These are calculated values, not measured ones: band gap and mean nearest-neighbour distance for 11 crystals that contain lead, computed with HISS using the unnamed plane-wave code. The calculations do not produce the mean atomic mass. It is taken from the formula.

| crystal | band gap (eV) | mean nearest-neighbour distance (Å) | mean atomic mass (u) |
|---|---|---|---|
| PbS (rock salt) | 0.99 | 2.97 | 119.6 |
| Pb6Te3Se2S (Pmm2) | 0.90 | 3.05 | 151.3 |
| MgBePb2As4 (I-4) | 0.70 | 2.42 | 93.4 |
| SiPb2O4 (I4/mmm) | 2.56 | 2.01 | 72.4 |
| SnPb3S4 (C2/m) | 0.63 | 2.93 | 108.6 |
| V6SnPb (Pm-3) | 0.00 | 2.52 | 78.9 |
| SiGePb6O2 (P4/mmm) | 0.00 | 2.67 | 137.6 |
| LaPbO (P4/nmm) | 0.00 | 2.65 | 120.7 |
| Pb6Te3SeS2 (Pmmm) | 0.67 | 3.07 | 147.4 |
| Pb2TeS (Pmmm) | 0.72 | 3.04 | 143.5 |
| La4SnPb3O4 (I4mm) | 0.00 | 2.64 | 113.3 |

Of all entries, Pb6Te3SeS2 has the largest mean nearest-neighbour distance (3.07 Å), while the mean nearest-neighbour distance of SiPb2O4 is smallest (2.01 Å). There is a tendency for the mean atomic mass to be higher where the mean nearest-neighbour distance is larger. The trend breaks for PbS and SiGePb6O2. Although PbS has the larger mean nearest-neighbour distance of the two (2.97 Å and 2.67 Å), its mean atomic mass is lower, at 119.6 u against 137.6 u.